For 18 crystals that contain zirconium, we calculated the volume per atom and minimum direct gap. The calculations used rVV10 and were carried out in VASP 6.6.1. The mean atomic mass is not a computed result. It follows directly from each formula.

```
crystal                    mean atomic mass (u)  volume per atom (Å³)  minimum direct gap (eV)
ZrSn3Se8 (P-3m1)                             90                  27.0                    0.670
ZrHfPb2O6 (P4mm)                             78                  14.8                    2.281
ZrSnPb2O6 (P4mm)                             72                  14.7                    2.390
PbZrO3 (P4mm)                                69                  15.0                    2.542
PbZrO3 (cubic perovskite)                    69                  14.8                    2.329
ZrPtS4 (C2/m)                                69                  21.4                    0.682
ZrSeS (Cm)                                   67                  24.7                    0.702
ZrSeS (P3m1)                                 67                  24.6                    1.220
ZrTiPb2O6 (P4mm)                             65                  14.1                    2.764
Zr3Se2S4 (P-3m1)                             62                  24.1                    0.974
ZrSn3S8 (P-3m1)                              59                  23.4                    1.369
Zr3SeS5 (R3)                                 57                  23.6                    1.264
ZrHfN2F2 (P-4m2)                             56                  11.8                    3.533
ZrHfO4 (Pc)                                  56                  11.6                    4.166
ZrS2 (R-3m)                                  52                  23.2                    1.415
ZrS2 (P6_3mc)                                52                  23.3                    1.444
ZrTiS4 (P-3m1)                               45                  21.3                    0.359
MgZrO3 (I4/mcm)                              33                  12.8                    1.843
```

Look down the table, and a pattern appears. A larger minimum direct gap generally goes with a smaller volume per atom. ZrSeS (P3m1) and ZrTiS4 break the pattern. The minimum direct gap of ZrSeS (P3m1), 1.220 eV, is larger than the 0.359 eV of ZrTiS4. Even so, its volume per atom is larger: 24.6 Å³ against 21.3 Å³. PbZrO3 (P4mm) and MgZrO3 likewise do not fit. The minimum direct gap of PbZrO3 (P4mm) (2.542 eV) is larger than that of MgZrO3 (1.843 eV). The volume per atom of PbZrO3 (P4mm) (15.0 Å³) is nevertheless larger than that of MgZrO3 (12.8 Å³). At the top of the volume per atom scale sits ZrSn3Se8, with 27.0 Å³. At the bottom sits ZrHfO4, with 11.6 Å³.